# A comparison of volume per atom and formation energy in crystals that contain iridium

The table below lists the volume per atom and formation energy of 10 crystals that contain iridium, calculated with SCAN in VASP.

| crystal | structure | volume per atom (Å³) | formation energy (eV/atom) |
|---|---|---|---|
| PdIrGe | P4/nmm | 15.336 | -0.29 |
| PtIrWMo | Pmm2 | 14.510 | -0.44 |
| SrGa2Ir3 | P6/mmm | 17.134 | -0.53 |
| TiAl5Ir | P4/mmm | 15.969 | -0.65 |
| VIr3 | Cu3Au type | 13.284 | -0.65 |
| TaNbIr6 | Fm-3m | 14.349 | -0.76 |
| NbIr3 | P6_3/mmc | 14.323 | -0.76 |
| NbIr3 | Cu3Au type | 14.312 | -0.76 |
| LuIr3B2 | P6/mmm | 12.725 | -0.79 |
| TaIr3 | Cu3Au type | 14.281 | -0.81 |

With a volume per atom of 17.134 Å³, SrGa2Ir3 stands at the top of the set. LuIr3B2 stands at the bottom, with 12.725 Å³. For most pairs of crystals in the table, the one with the higher formation energy also has the larger volume per atom. An exception is VIr3. Its formation energy (-0.65 eV/atom) is higher than that of TaNbIr6 (-0.76 eV/atom), yet its volume per atom, 13.284 Å³, is smaller than the 14.349 Å³ of TaNbIr6. No steady trend in volume per atom is seen when one element is exchanged for the one below it in its group: VIr3 13.284 Å³, NbIr3 (Cu3Au type) 14.312 Å³, TaIr3 14.281 Å³.